### Results for crystals that contain silicon: formation energy, mean nearest-neighbour distance and density

For 9 crystals that contain silicon, the formation energy, mean nearest-neighbour distance and density were calculated with AM05, using SIESTA. The values are collected below. Unlike the other columns, the mean atomic mass comes from the formula, not from the calculations.

| crystal | formation energy (eV/atom) | mean atomic mass (u) | mean nearest-neighbour distance (Å) | density (g/cm³) |
|---|---|---|---|---|
| SiGe4Sn5 (R3m) | 0.11 | 91 | 2.614 | 5.20 |
| Ta3NiSi4 (Pm) | -0.44 | 89 | 2.406 | 10.39 |
| Si8GeSn6C (Cm) | 0.30 | 64 | 2.357 | 4.42 |
| Ta2V2Si7Ge (Imm2) | -0.49 | 61 | 2.610 | 7.42 |
| Si7Ge9 (Cm) | 0.02 | 53 | 2.410 | 4.02 |
| TiNi8Si6Ge (R3) | -0.54 | 47 | 2.344 | 6.80 |
| ZrHfTiSiO8 (I-4) | -3.36 | 39 | 1.819 | 6.45 |
| TiSi3O8 (P3m1) | -2.78 | 22 | 1.639 | 1.89 |
| SiO2 (fluorite) | -1.73 | 20 | 1.970 | 4.24 |

On the whole, the mean nearest-neighbour distance rises with the mean atomic mass: where the mean atomic mass is higher, the mean nearest-neighbour distance tends to be larger too. Compare Ta3NiSi4 and Ta2V2Si7Ge: the mean atomic mass is 89 u for Ta3NiSi4 and 61 u for Ta2V2Si7Ge, while the mean nearest-neighbour distance is 2.406 Å and 2.610 Å. So here the higher mean atomic mass goes with the smaller mean nearest-neighbour distance. Si8GeSn6C and Si7Ge9 also go against the trend. Si8GeSn6C has the higher mean atomic mass (64 u against 53 u), yet its mean nearest-neighbour distance is smaller (2.357 Å against 2.410 Å). The largest mean nearest-neighbour distance in the set belongs to SiGe4Sn5 at 2.614 Å, the smallest to TiSi3O8 at 1.639 Å.